**Worked example: volume per atom, band gap and density for crystals of space group R-3m that contain sulfur**

Below are 11 crystals of space group R-3m that contain sulfur. Their volume per atom, band gap and density were computed at the PBE level with CP2K. Note on the mass column: it comes from the formula alone, not from the calculations.

```
crystal  mean atomic mass (u)  volume per atom (Å³)  band gap (eV)  density (g/cm³)
KYS2                     48.0                 26.08           2.36             3.06
Mg2SeS                   39.9                 19.39           1.86             3.42
LiSbS2                   48.2                 20.85           0.99             3.84
KSbS2                    56.2                 26.85           0.92             3.48
NaSbS2                   52.2                 23.50           0.90             3.69
HfSn3S8                  65.9                 24.40           0.60             4.49
YTaS2                    83.5                 18.13           0.00             7.65
Ge5Se4S                  71.1                 22.33           0.00             5.29
Zr3HfS8                  59.1                 19.30           0.00             5.08
Ta2CS                   101.5                 13.79           0.00            12.22
HfVS4                    59.6                 18.41           0.00             5.38
```

The band gap and the density are roughly opposed here. A larger band gap generally comes with a lower density. An example against the trend is LiSbS2 compared with KSbS2. With 0.99 eV against 0.92 eV, LiSbS2 has the larger band gap. Its density, however, is higher: 3.84 g/cm³ against 3.48 g/cm³. In the series LiSbS2 0.99 eV, NaSbS2 0.90 eV, KSbS2 0.92 eV, one element steps down its group in the periodic table. The band gap changes direction along the way. Keep in mind that PBE tends to give band gaps below the measured values.